Effective electron mass, electron affinity and effective hole mass calculated for single layers that contain selenium

Using Quantum ESPRESSO 7.5, we computed the effective electron mass, electron affinity and effective hole mass of 11 single layers that contain selenium at the PBE level. The results are listed in the table.

```
crystal,electron mass (mₑ),electron affinity (eV),hole mass (mₑ)
La2MnTe2Se2,0.69,5.0,0.476
ZrHfSe2S2,0.41,5.2,0.193
Al2SeS,0.53,4.0,2.404
Zr2SeS3,0.39,5.3,0.233
HfSe2,0.34,4.9,0.183
Bi2Te2Se,0.10,4.6,0.739
MnBi2Te2Se2,0.11,4.6,0.263
Sc2Te2Se,0.53,4.9,0.188
MnSb2Te2Se2,0.10,4.5,0.373
Zr2Hf2TeSe3S4,0.35,5.2,0.162
GaInSe2,0.17,4.4,3.278
```

A larger effective hole mass is, for most of the crystals, accompanied by a smaller electron affinity. Comparing Zr2SeS3 and HfSe2 shows a deviation from this behaviour, since Zr2SeS3 combines a larger effective hole mass (0.233 mₑ against 0.183 mₑ) with an electron affinity that is larger (5.3 eV against 4.9 eV). The electron affinity ranges from 4.0 eV for Al2SeS to 5.3 eV for Zr2SeS3.